Listed below are the transverse speed of sound, shear modulus, volume per atom and bulk modulus of 18 crystals of space group Cm. The values were calculated with UPET at the PET-MAD-S 1.6 level.

```
crystal       transverse speed of sound (km/s)  shear modulus (GPa)  volume per atom (Å³)  bulk modulus (GPa)
TiW2MoSi5                                 3.81               125.96                13.860              198.98
Cd10Te8SeS                                1.51                12.67                33.504               39.98
Al4SbAsP2                                 3.41                38.11                23.202               66.71
Ge4Te3Se                                  1.98                22.60                26.973               30.74
AlCdAgTe3                                 1.68                15.32                32.182               43.17
Ga5BP6                                    3.87                60.91                18.542               88.52
Al2GaAu3Te6                               1.48                14.52                30.733               48.64
Ga6As3P2N                                 3.11                48.59                19.779               78.81
Zr3Ti3C2N4                                5.15               163.94                11.114              232.94
Mg2Hg2TeSe3                               1.61                14.80                29.561               43.30
MgZnH3F                                   3.10                30.07                 9.888               64.84
TaNb5Sb6                                  2.38                50.36                21.380              114.50
Si4GeC5                                   6.69               170.90                10.655              200.81
AlIn4Sb2As3                               2.18                25.43                29.626               52.00
Al4Cd2Se3S5                               2.79                32.54                20.706               81.92
Mg10TeSe8S                                2.33                17.45                26.638               46.75
Li2HgSiTeSe3                              1.80                16.03                25.579               33.92
ZrSi3Ge4                                  3.09                49.04                18.800               79.47
```

The volumes per atom range from 9.888 Å³ for MgZnH3F to 33.504 Å³ for Cd10Te8SeS. Crystals with a larger volume per atom tend to show a lower transverse speed of sound. This tendency is not followed by Ga5BP6 and MgZnH3F. Although the volume per atom of Ga5BP6 is larger (18.542 Å³ against 9.888 Å³), its transverse speed of sound of 3.87 km/s is higher than the 3.10 km/s of MgZnH3F.

The synthesisability of these crystals is not addressed by calculations of this type, and a number of them are purely hypothetical.